Density and volume per atom for a set of crystals of space group P-6m2

Calculations with PBE in VASP were carried out for 11 crystals of space group P-6m2. The table gives the resulting density and volume per atom. The mean atomic mass listed in the table is not a calculated result. It follows directly from the chemical formula.

| crystal | density (g/cm³) | mean atomic mass (u) | volume per atom (Å³) |
|---|---|---|---|
| KCd2P2 | 3.92 | 65.17 | 27.6 |
| Na2Hf2Cd | 6.44 | 103.07 | 26.6 |
| LaScF | 4.73 | 67.62 | 23.7 |
| Ga2SnSe | 6.06 | 84.28 | 23.1 |
| IrWGe4 | 10.15 | 111.10 | 18.2 |
| Al2GaP3 | 3.38 | 36.10 | 17.7 |
| PtSi4Ge | 6.29 | 63.34 | 16.7 |
| Al5Ru | 4.10 | 39.33 | 15.9 |
| Al4Cu | 3.67 | 34.29 | 15.5 |
| Li4SiN | 1.38 | 11.64 | 14.0 |
| Si4N5 | 3.62 | 20.26 | 9.3 |

The volume per atom ranges from 9.3 Å³ for Si4N5 to 27.6 Å³ for KCd2P2. There is a general tendency for the volume per atom to be larger in crystals whose mean atomic mass is higher. Comparing IrWGe4 with KCd2P2 gives a counterexample. The mean atomic mass is higher for IrWGe4 (111.10 u against 65.17 u), while the volume per atom is smaller (18.2 Å³ against 27.6 Å³). Taking the 3 crystals that contain silicon as a group gives a mean volume per atom of 13.3 Å³, compared with 21.0 Å³ for the rest of the table.